# Computed work function, maximum atomic spin moment and surface energy of films with (10-11) faces that contain nickel

All values in the table below are results of calculations with PBEsol in the unnamed code. They give the work function, maximum atomic spin moment and surface energy of 6 films with (10-11) faces that contain nickel.

<table>
<tr><th>crystal</th><th>crystal structure</th><th>film</th><th>work function (eV)</th><th>max. spin moment of an atom (μB)</th><th>surface energy (J/m²)</th></tr>
<tr><td>FeNi2Pt2(10-11)</td><td>R-3m</td><td>4.6 Å</td><td>5.5</td><td>2.8</td><td>2.27</td></tr>
<tr><td>Ni(10-11)</td><td>R-3m</td><td>10.5 Å</td><td>5.1</td><td>0.7</td><td>2.41</td></tr>
<tr><td>Co2Ni2Cu(10-11)</td><td>R-3m</td><td>6.4 Å</td><td>4.7</td><td>1.8</td><td>2.68</td></tr>
<tr><td>Ni4Pd(10-11)</td><td>R-3m</td><td>4.4 Å</td><td>5.0</td><td>0.9</td><td>2.37</td></tr>
<tr><td>Fe2Ni3(10-11)</td><td>R-3m</td><td>4.3 Å</td><td>4.7</td><td>2.8</td><td>2.74</td></tr>
<tr><td>Ni3Au2(10-11)</td><td>R-3m</td><td>9.4 Å</td><td>5.1</td><td>0.8</td><td>1.51</td></tr>
</table>

The surface energy and the work function tend to move in opposite directions across the table. An exception is FeNi2Pt2(10-11) compared with Ni3Au2(10-11). Although FeNi2Pt2(10-11) has the higher surface energy, 2.27 J/m² against 1.51 J/m², its work function of 5.5 eV is larger than the 5.1 eV of Ni3Au2(10-11).